Table of crystals of space group P2 with computed transverse speed of sound, mean nearest-neighbour distance and minimum optical phonon frequency

Here we have 10 crystals of space group P2. Their transverse speed of sound, mean nearest-neighbour distance and minimum optical phonon frequency were computed with PET-OMAD-S, using UPET 0.3.1.

| crystal | transverse speed of sound (km/s) | mean nearest-neighbour distance (Å) | min. optical phonon at Γ (cm⁻¹) |
|---|---|---|---|
| CdHgW2O8 | 1.766 | 1.910 | 61 |
| Hf3WSi5Ge3 | 3.213 | 2.623 | 84 |
| HfTiWSi6 | 3.904 | 2.546 | 113 |
| ZrTaVSi6 | 4.170 | 2.534 | 122 |
| ZrTaNbSi6 | 4.051 | 2.585 | 118 |
| ZrTaWSi6 | 3.852 | 2.561 | 120 |
| Zr3WSi5Ge3 | 3.653 | 2.640 | 83 |
| TaAl2SbO8 | 3.962 | 1.903 | 143 |
| TaAl2BiO8 | 3.386 | 1.911 | 118 |
| MgZnW2O8 | 2.772 | 1.878 | 92 |

On the whole, the minimum optical phonon frequency follows the transverse speed of sound: a crystal with a higher transverse speed of sound usually has a higher minimum optical phonon frequency. The tendency does not hold for Zr3WSi5Ge3 compared with MgZnW2O8. Although the transverse speed of sound of Zr3WSi5Ge3 is higher, at 3.653 km/s against 2.772 km/s, its minimum optical phonon frequency of 83 cm⁻¹ is lower than the 92 cm⁻¹ of MgZnW2O8. If we split the table, the 4 crystals that contain oxygen average 2.971 km/s in transverse speed of sound, the remaining ones 3.807 km/s.